Data memo: band gaps of crystals of space group R-3m

Calculations with HSE06 in VASP gave the band gaps shown below for 12 crystals of space group R-3m. Structures: relaxed in advance with PBE, not with the method used for these values. The column for mean atomic mass follows directly from each formula and involves no calculation of the crystal.

| crystal | mean atomic mass (u) | band gap (eV) |
|---|---|---|
| ScGaN2 | 35.67 | 2.708 |
| Li2ICl | 44.06 | 4.413 |
| Hf3Si3N8 | 52.27 | 2.482 |
| YAgS2 | 65.22 | 3.072 |
| LiRhO2 | 35.46 | 3.306 |
| B6P | 13.69 | 3.218 |
| AgBiO2 | 87.21 | 1.892 |
| NaYbSe2 | 88.50 | 2.831 |
| Mg3Zn2O5 | 28.37 | 4.428 |
| Si3Ge3N8 | 29.59 | 3.829 |
| NaBiS2 | 74.02 | 2.123 |
| Ta3Al3N8 | 52.56 | 2.429 |

Mg3Zn2O5 has the largest band gap in the table, 4.428 eV, and AgBiO2 the smallest, 1.892 eV. The mean atomic mass and the band gap tend to move in opposite directions. Where the mean atomic mass is higher, the band gap is mostly smaller. The tendency does not hold for Li2ICl and B6P. Although Li2ICl has the higher mean atomic mass, 44.06 u against 13.69 u, its band gap of 4.413 eV is larger than the 3.218 eV of B6P.